Here are 7 films with (10-10) faces, and for each one we've got the ionisation energy, band gap and electron affinity, computed with LAK using VASP 6.6.1. The atomic positions and cells were relaxed with PBEsol first.

| crystal | crystal structure | film | ionisation energy (eV) | band gap (eV) | electron affinity (eV) |
|---|---|---|---|---|---|
| PbSnS2(10-10) | R-3m | 7.1 Å | 5.05 | 1.1 | 3.936 |
| Sn3Se2S(10-10) | P-3m1 | 7.2 Å | 5.06 | 1.0 | 4.043 |
| MgO(10-10) | wurtzite | 11.4 Å | 5.74 | 3.4 | 2.383 |
| MgTe(10-10) | P6_3mc | 11.8 Å | 5.89 | 2.6 | 3.257 |
| AlP(10-10) | wurtzite | 6.7 Å | 6.14 | 2.4 | 3.737 |
| SiO2(10-10) | P3_121 | 10.0 Å | 8.18 | 4.5 | 3.660 |
| Li2ZrF6(10-10) | P-31m | 4.3 Å | 9.25 | 7.5 | 1.707 |

Band gap and electron affinity mostly pull in opposite directions in this table. It doesn't hold for SiO2(10-10) compared with MgO(10-10). Its band gap is larger (4.5 eV against 3.4 eV), yet its electron affinity, at 3.660 eV, is larger than that of MgO(10-10), at 2.383 eV. Li2ZrF6(10-10) has the largest band gap here, 7.5 eV. At the other end is Sn3Se2S(10-10), with 1.0 eV.